Computed values of the defect formation energy and gap between filled and empty levels are given for 9 sulfur vacancies. We used PBEsol within VASP.

| crystal | crystal structure | defect | defect formation energy (eV) | gap between filled and empty levels (eV) |
|---|---|---|---|---|
| MgSc2S4 | spinel | S vacancy, cell of 27 atoms | 4.1 | 0.18 |
| Zr2SN2 | P6_3/mmc | S vacancy, cell of 29 atoms | 3.7 | 0.00 |
| ZnS | I-4m2 | S vacancy, −1% biaxial strain in the (001) plane, cell of 31 atoms | 3.6 | 2.26 |
| Cd5Te2SeS2 | R3m | S vacancy (site 2 of 2), cell of 29 atoms | 2.7 | 0.47 |
| Bi2SO2 | I4/mmm | S vacancy, cell of 24 atoms | 2.7 | 0.00 |
| CrAuS2 | R-3m | S vacancy, cell of 31 atoms | 2.3 | 0.28 |
| Ge6Te3SeS2 | P1 | S vacancy (site 1 of 2), cell of 23 atoms | 2.2 | 0.00 |
| Cu2HgGeS4 | I-42m | S vacancy, +1.5% biaxial strain in the (001) plane, cell of 31 atoms | 1.7 | 0.13 |
| CdHgS2 | Cm | S vacancy (next to 1 Cd and 3 Hg), −2.4% biaxial strain in the (10-10) plane, cell of 31 atoms | 1.3 | 1.18 |

The table gives no clear link between the defect formation energy and the gap between filled and empty levels.

The pure elements serve as the source and sink of atoms for each defect energy. All defects are neutral.